# Mean nearest-neighbour distance, density of states near the Fermi level and work function across films that contain molybdenum

This table gathers the mean nearest-neighbour distance, density of states near the Fermi level and work function of 13 films that contain molybdenum, all computed at the PBE level with the unnamed plane-wave code.

```json
[
  {"crystal": "HfMoN2(11-20)", "crystal structure": "P-6m2", "film": "3.6 Å", "mean nearest-neighbour distance (Å)": 2.04, "DOS within 0.2 eV of the Fermi level (states/eV per atom)": 0.6, "work function (eV)": 3.171},
  {"crystal": "W2Mo5(001)", "crystal structure": "C2/m", "film": "10.5 Å", "mean nearest-neighbour distance (Å)": 2.63, "DOS within 0.2 eV of the Fermi level (states/eV per atom)": 0.9, "work function (eV)": 3.835},
  {"crystal": "HfTiMo2C4(010)", "crystal structure": "C2/m", "film": "7.8 Å", "mean nearest-neighbour distance (Å)": 2.08, "DOS within 0.2 eV of the Fermi level (states/eV per atom)": 0.6, "work function (eV)": 3.863},
  {"crystal": "NbMo5(100)", "crystal structure": "P2/m", "film": "11.0 Å", "mean nearest-neighbour distance (Å)": 2.62, "DOS within 0.2 eV of the Fermi level (states/eV per atom)": 0.9, "work function (eV)": 3.900},
  {"crystal": "W2MoSi6(001)", "crystal structure": "C2/m", "film": "8.9 Å", "mean nearest-neighbour distance (Å)": 2.53, "DOS within 0.2 eV of the Fermi level (states/eV per atom)": 0.5, "work function (eV)": 4.076},
  {"crystal": "VWMoSi6(100)", "crystal structure": "Fmm2", "film": "9.1 Å", "mean nearest-neighbour distance (Å)": 2.54, "DOS within 0.2 eV of the Fermi level (states/eV per atom)": 0.7, "work function (eV)": 4.198},
  {"crystal": "MoC(11-20)", "crystal structure": "WC type", "film": "7.3 Å", "mean nearest-neighbour distance (Å)": 2.12, "DOS within 0.2 eV of the Fermi level (states/eV per atom)": 0.5, "work function (eV)": 4.226},
  {"crystal": "Mo2SiGe(100)", "crystal structure": "–", "film": "10 Å, Mo at the surface", "mean nearest-neighbour distance (Å)": 2.52, "DOS within 0.2 eV of the Fermi level (states/eV per atom)": 0.8, "work function (eV)": 4.259},
  {"crystal": "NbMo2CN2(11-20)", "crystal structure": "P3m1", "film": "8.8 Å", "mean nearest-neighbour distance (Å)": 2.11, "DOS within 0.2 eV of the Fermi level (states/eV per atom)": 0.4, "work function (eV)": 4.275},
  {"crystal": "TiMo(010)", "crystal structure": "–", "film": "12 Å, Ti at the surface", "mean nearest-neighbour distance (Å)": 2.68, "DOS within 0.2 eV of the Fermi level (states/eV per atom)": 1.2, "work function (eV)": 4.556},
  {"crystal": "NbWMo2(010)", "crystal structure": "Cmm2", "film": "6.8 Å", "mean nearest-neighbour distance (Å)": 2.72, "DOS within 0.2 eV of the Fermi level (states/eV per atom)": 1.0, "work function (eV)": 4.685},
  {"crystal": "RuW2Mo(001)", "crystal structure": "–", "film": "9 Å, Ru at the surface", "mean nearest-neighbour distance (Å)": 2.63, "DOS within 0.2 eV of the Fermi level (states/eV per atom)": 1.1, "work function (eV)": 4.730},
  {"crystal": "NiMoSi(110)", "crystal structure": "–", "film": "10 Å, Mo at the surface", "mean nearest-neighbour distance (Å)": 2.38, "DOS within 0.2 eV of the Fermi level (states/eV per atom)": 1.1, "work function (eV)": 4.761}
]
```

The mean nearest-neighbour distance ranges from 2.04 Å for HfMoN2(11-20) to 2.72 Å for NbWMo2(010). Crystals with a higher density of states near the Fermi level tend, on the whole, to have a larger mean nearest-neighbour distance as well.

The tendency does not hold everywhere. For NiMoSi(110), the density of states near the Fermi level is 1.1 states/eV per atom, above the 0.9 states/eV per atom of W2Mo5(001), but the mean nearest-neighbour distance of NiMoSi(110), 2.38 Å, is smaller than that of W2Mo5(001), 2.63 Å. The comparison of HfMoN2(11-20) with W2MoSi6(001) yields a further exception. Here HfMoN2(11-20) shows the higher density of states near the Fermi level, 0.6 states/eV per atom against 0.5 states/eV per atom for W2MoSi6(001), and still its mean nearest-neighbour distance is smaller, namely 2.04 Å rather than 2.53 Å.